Point defects in crystals that contain tin: maximum gap near the Fermi level, substitution energy and change in volume per atom

Here we compare 6 point defects in crystals that contain tin by their maximum gap near the Fermi level, substitution energy and change in volume per atom. All values come from calculations with PBEsol in the unnamed code.

\begin{tabular}{lrrrrr}
\hline
crystal & crystal structure & defect & max. gap near the Fermi level (eV) & substitution energy (eV) & change in volume (\%) \\
\hline
ThSnI6 & P-31c & Y-doped, cell of 32 atoms & 1.63 & 0.7 & -2.55 \\
TiSnO4 & Cmmm & V-doped, cell of 24 atoms & 1.16 & 2.4 & -0.73 \\
GeSnO4 & P2/c & N-doped, cell of 24 atoms & 1.15 & 4.4 & 1.00 \\
CdSnO3 & R-3 & F-doped, cell of 40 atoms & 0.90 & -0.5 & 1.52 \\
GeSn3O8 & C2/m & Sb-doped, cell of 48 atoms & 0.67 & 1.3 & 0.95 \\
SnO2 & Cmmm & Bi-doped, +1\% biaxial strain in the (110) plane, cell of 24 atoms & 0.66 & 2.6 & 1.53 \\
\hline
\end{tabular}

Of all entries, Bi-doped SnO2 has the largest change in volume per atom, at 1.53 %, and Y-doped ThSnI6 the smallest change in volume per atom, at -2.55 %. Crystals with a larger change in volume per atom mostly have a smaller maximum gap near the Fermi level. N-doped GeSnO4 runs against this tendency: its change in volume per atom is larger than that of Sb-doped GeSn3O8 (1.00 % against 0.95 %), yet its maximum gap near the Fermi level is larger (1.15 eV against 0.67 eV). The calculations treat the defects as neutral and take the pure elements as the source and sink of exchanged atoms.